This table summarizes lattice parameter a and formation energy of 9 crystals of space group P2_13 that contain cobalt, as computed at the PBE level with VASP. Unlike the other columns, the mean atomic mass comes from the formula alone.

| crystal | mean atomic mass (u) | a (Å) | formation energy (eV/atom) |
|---|---|---|---|
| BaCoGe | 89.6 | 6.60 | -0.27 |
| BaCoP | 75.7 | 6.31 | -0.70 |
| AlCoCu3 | 55.3 | 6.27 | -0.07 |
| GaCo3Cu | 62.0 | 6.19 | 0.10 |
| LaCoP | 76.3 | 6.09 | -1.01 |
| CoSbS | 70.9 | 5.84 | -0.36 |
| CoGe | 65.8 | 4.64 | -0.20 |
| AlCo | 43.0 | 4.59 | -0.44 |
| CoSi | 43.5 | 4.43 | -0.61 |

We find the smallest lattice parameter a for CoSi, 4.43 Å, and the largest for BaCoGe, 6.60 Å. The data show a tendency for mean atomic mass to be higher where lattice parameter a is larger. Compared with CoSbS, AlCoCu3 has a larger lattice parameter a (6.27 Å versus 5.84 Å) and yet a lower mean atomic mass (55.3 u versus 70.9 u). Nearly the same lattice parameter a (6.31 Å, 6.27 Å) does not imply similar mean atomic mass, as BaCoP (75.7 u) and AlCoCu3 (55.3 u) show.